The following table holds ionisation energy, band gap and mean nearest-neighbour distance of 11 films with (10-10) faces that contain sulfur, as computed with PBEsol in Quantum ESPRESSO 7.5.

| crystal | crystal structure | film | ionisation energy (eV) | band gap (eV) | mean nearest-neighbour distance (Å) |
|---|---|---|---|---|---|
| Cd3Se2S(10-10) | – | 11 Å, S at the surface | 5.8 | 1.2 | 2.53 |
| CdS(10-10) | wurtzite | 10.7 Å | 5.9 | 1.4 | 2.47 |
| Sn3Se2S(10-10) | P-3m1 | 14.4 Å | 4.5 | 0.2 | 2.76 |
| Zn2SeS(10-10) | P6_3mc | 13.4 Å | 5.5 | 1.5 | 2.31 |
| Zr2HfS6(10-10) | P-3m1 | 8.1 Å | 6.3 | 0.8 | 2.44 |
| HgS(10-10) | wurtzite | 3.6 Å | 5.4 | 0.9 | 2.45 |
| CdPbS2(10-10) | R-3m | 3.5 Å | 4.4 | 0.6 | 2.51 |
| NaS(10-10) | P-62m | 11.0 Å | 3.7 | 0.2 | 2.45 |
| Pb4SeS3(10-10) | R-3m | 3.6 Å | 4.5 | 0.8 | 2.66 |
| ZnS(10-10) | wurtzite | 9.8 Å | 6.0 | 2.3 | 2.26 |
| Cd3Te2S(10-10) | – | 12 Å, S at the surface | 5.5 | 1.0 | 2.64 |

The table shows the ionisation energy mostly following the band gap: larger band gap, higher ionisation energy. Zn2SeS(10-10) and Zr2HfS6(10-10) do not fit the tendency. With the larger band gap (1.5 eV against 0.8 eV), Zn2SeS(10-10) still has the lower ionisation energy (5.5 eV against 6.3 eV).